### Table of band gap, surface energy, ionisation energy and electron affinity for films with (100) faces

Quantum ESPRESSO was used to calculate band gap, surface energy, ionisation energy and electron affinity at the PBE level for 11 films with (100) faces, and the table reports the values obtained.

| crystal | crystal structure | film | band gap (eV) | surface energy (J/m²) | ionisation energy (eV) | electron affinity (eV) |
|---|---|---|---|---|---|---|
| TiGeO4(100) | Cmmm | 16.2 Å | 1.206 | 0.523 | 7.498 | 6.3 |
| GeO2(100) | rutile | 4.5 Å | 2.460 | 0.759 | 8.579 | 6.1 |
| InTe(100) | I4/mcm | 12.9 Å | 0.372 | 0.111 | 4.931 | 4.6 |
| HfTiO4(100) | P-42_1m | 9.5 Å | 2.997 | 0.820 | 7.527 | 4.5 |
| Al6Sb2AsP3(100) | C2 | 18.4 Å | 0.776 | 0.611 | 5.176 | 4.4 |
| GaIn2P3(100) | I-4m2 | 8.2 Å | 1.231 | 0.606 | 5.202 | 4.0 |
| SnPb4SeS4(100) | I4mm | 6.4 Å | 0.479 | 0.396 | 4.445 | 4.0 |
| Ga5Sb2As2P(100) | Imm2 | 8.3 Å | 0.943 | 0.496 | 4.833 | 3.9 |
| ZrO2(100) | P4_2/mnm | 12.3 Å | 3.688 | 1.040 | 7.511 | 3.8 |
| SiO2(100) | Pna2_1 | 5.1 Å | 5.629 | 0.665 | 8.386 | 2.8 |
| Mg5ZnO6(100) | C2/m | 19.2 Å | 3.127 | 0.855 | 5.059 | 1.9 |

Crystals with a larger band gap mostly have a higher ionisation energy as well. The tendency does not hold for ZrO2(100) compared with GeO2(100). Although the band gap of ZrO2(100) is larger (3.688 eV against 2.460 eV), its ionisation energy, 7.511 eV, is lower than the 8.579 eV of GeO2(100). Another exception occurs for Mg5ZnO6(100) relative to TiGeO4(100). Band gap: 3.127 eV for Mg5ZnO6(100), 1.206 eV for TiGeO4(100), so the band gap of Mg5ZnO6(100) is larger. Ionisation energy: 5.059 eV for Mg5ZnO6(100), 7.498 eV for TiGeO4(100), so the ionisation energy of Mg5ZnO6(100) is lower. Of the crystals in the table, 6 contain oxygen. Their mean ionisation energy is 7.427 eV, compared with 4.917 eV for the others.